## Results for band gaps of crystals that contain oxygen

The band gaps of 11 crystals that contain oxygen have been calculated with WC, using FLEUR. The results are collected in the following table. Prior to these calculations, all structures were relaxed with PBEsol. The mean atomic mass is included for reference and follows from the formula rather than from the calculations.

| crystal | band gap (eV) | mean atomic mass (u) |
|---|---|---|
| NbAlO4 (Pnc2) | 3.126 | 30.65 |
| TiO2 (P4_2/nmc) | 2.414 | 26.62 |
| ZrHfO4 (I4_1/a) | 4.235 | 55.62 |
| BaCaNb2O6 (P4/mmm) | 0.000 | 45.92 |
| CaMoPb2O6 (Fm-3m) | 1.745 | 64.64 |
| CeFePO (P4/nmm) | 0.000 | 60.73 |
| SnO2 (Pbcn) | 1.206 | 50.24 |
| WO2 (rutile) | 0.000 | 71.95 |
| HfTi2NbO8 (C2/m) | 0.000 | 41.26 |
| MnO (rock salt) | 0.000 | 35.47 |
| ScTaO4 (Cmmm) | 2.593 | 48.32 |

Across these crystals, the mean atomic mass gives no clear indication of the band gap. Whether every one of these crystals can be made cannot be determined from such calculations. Some are known only on paper.